Films that contain tantalum: ionisation energy, minimum direct gap, mean nearest-neighbour distance and electron affinity

This table gives calculated values of the ionisation energy, minimum direct gap, mean nearest-neighbour distance and electron affinity for 8 films that contain tantalum, with every calculation done in SIESTA at the PBE level.

| crystal | crystal structure | film | ionisation energy (eV) | minimum direct gap (eV) | mean nearest-neighbour distance (Å) | electron affinity (eV) |
|---|---|---|---|---|---|---|
| Ta3In3Se4O8(001) | – | 8 Å, Se at the surface | 5.962 | 0.83 | 2.114 | 5.6 |
| TaInO4(001) | – | 8 Å, O at the surface | 6.528 | 2.31 | 1.946 | 4.2 |
| Ta2O5(010) | Cmmm | 6.5 Å | 5.324 | 2.85 | 1.937 | 3.5 |
| TaAlO4(001) | C2/m | 18.6 Å | 6.827 | 3.87 | 1.882 | 3.1 |
| BaTa2O6(100) | Pbam | 6.1 Å | 5.337 | 3.37 | 1.999 | 2.7 |
| LiTaO3(11-20) | R3c | 5.1 Å | 6.178 | 3.82 | 1.884 | 2.4 |
| Ta2ZnO6(001) | C2 | 11.7 Å | 5.831 | 3.90 | 1.879 | 1.9 |
| Ba2LaTaO6(010) | C2/m | 12.1 Å | 4.523 | 2.72 | 2.175 | 1.8 |

Of all the crystals in the table, Ba2LaTaO6(010) has the largest mean nearest-neighbour distance at 2.175 Å, while Ta2ZnO6(001) has the smallest mean nearest-neighbour distance at 1.879 Å. The mean nearest-neighbour distance and the minimum direct gap appear to be inversely linked, since a larger mean nearest-neighbour distance generally comes with a smaller minimum direct gap in this set. One exception can be seen when comparing BaTa2O6(100) with TaInO4(001). Although BaTa2O6(100) has the larger mean nearest-neighbour distance (1.999 Å against 1.946 Å), its minimum direct gap of 3.37 eV is larger than that of TaInO4(001), which is 2.31 eV.